**Computed values: volume per atom, minimum optical phonon frequency and maximum zone-centre phonon frequency without LO shift of crystals of space group Pmmm**

Here we look at 10 crystals of space group Pmmm. For each one, the table gives the volume per atom, minimum optical phonon frequency and maximum zone-centre phonon frequency without LO shift as calculated with PBEsol using VASP.

```
crystal   volume per atom (Å³)  min. optical phonon at Γ (cm⁻¹)  max. phonon at Γ, no LO shift (cm⁻¹)
MnAlNiRh                12.619                            162.0                                   356
HfSiO4                  10.338                           -231.3                                   952
TaCoIrRu                13.588                            124.7                                   215
Al3Ni                   13.857                            134.4                                   377
TiTaW2                  16.069                            127.4                                   285
Ca3MgO4                 12.639                            -79.3                                   525
MgZn3O4                  9.660                            130.9                                   504
LiInS2                  24.115                            -84.6                                   324
TiSi3O8                  8.530                            139.1                                   918
Mg3ZnO4                  9.439                            150.6                                   565
```

A quick scan shows that the volume per atom ranges from 8.530 Å³ for TiSi3O8 up to 24.115 Å³ for LiInS2. One trend stands out: when the maximum zone-centre phonon frequency without LO shift is higher, the volume per atom is in most cases smaller. Exceptions do occur, such as HfSiO4 compared with Mg3ZnO4. With 952 cm⁻¹ against 565 cm⁻¹, HfSiO4 has the higher maximum zone-centre phonon frequency without LO shift, but its volume per atom (10.338 Å³) is larger than that of Mg3ZnO4 (9.439 Å³). A second exception appears when we compare LiInS2 with TaCoIrRu. Of the two, LiInS2 has the higher maximum zone-centre phonon frequency without LO shift (324 cm⁻¹ against 215 cm⁻¹), yet its volume per atom is larger than that of TaCoIrRu (24.115 Å³ against 13.588 Å³). Splitting the table into two groups helps. Those that contain oxygen, 5 crystals in all, average 10.121 Å³ in volume per atom, compared with 16.050 Å³ for the rest. As a beginner, you may be surprised to see negative phonon frequencies in this table. They are how imaginary frequencies are written, and they show that the structure is not stable in this form.